## Elastic constant C11 and formation energy of crystals of three elements

The elastic constant C11 and formation energy given here for 15 crystals of three elements are results of PET-MAD-S 1.6+D3(BJ) calculations carried out with UPET.

```
crystal	C11 (GPa)	formation energy (eV/atom)
Cd2TeSe (R3m)	65.8	-0.62
SiSnC2 (P3m1)	346.5	0.36
BaPbF4 (P4/nmm)	102.7	-3.39
YSbI6 (R3)	25.3	-1.28
YAgSe2 (P3m1)	90.7	-1.42
WAsBr (P6_3mc)	158.8	-0.18
Sc2AlN3 (P-3m1)	458.1	-2.01
In5Sb3P2 (R3m)	84.9	-0.21
K5LiS3 (P-62m)	34.4	-1.26
ScAl2F9 (P4/mmm)	296.7	-3.94
MoAsF (R3m)	128.8	-0.99
CsK2P (Heusler)	28.9	-0.36
GaInSe2 (R3m)	80.9	-0.65
MgZnSe2 (P3m1)	85.1	-1.14
MgZn3I8 (P-3m1)	55.4	-0.99
```

The elastic constant C11 and the formation energy do not appear to be related in any clear way here.